Comparison of crystals of space group Cmmm by longitudinal speed of sound, density and transverse speed of sound

Runs with WC in SIESTA give the longitudinal speed of sound, density and transverse speed of sound of 6 crystals of space group Cmmm shown below.

```
crystal,longitudinal speed of sound (km/s),density (g/cm³),transverse speed of sound (km/s)
In3Pb,2.4,8.4,0.684
LiAg2Br3,3.3,5.6,1.496
Pb4TeSe3,3.4,8.2,1.936
Al3Sn,4.0,4.3,1.460
Al3Ga,5.3,3.8,2.410
MgAl3,6.8,2.5,3.767
```

Of all entries, MgAl3 shows the lowest density, 2.5 g/cm³, and In3Pb the highest density, 8.4 g/cm³. A higher longitudinal speed of sound mostly comes with a lower density. Compare Pb4TeSe3 with LiAg2Br3: the longitudinal speed of sound of Pb4TeSe3 is higher at 3.4 km/s (against 3.3 km/s), but its density of 8.2 g/cm³ is higher than the 5.6 g/cm³ of LiAg2Br3.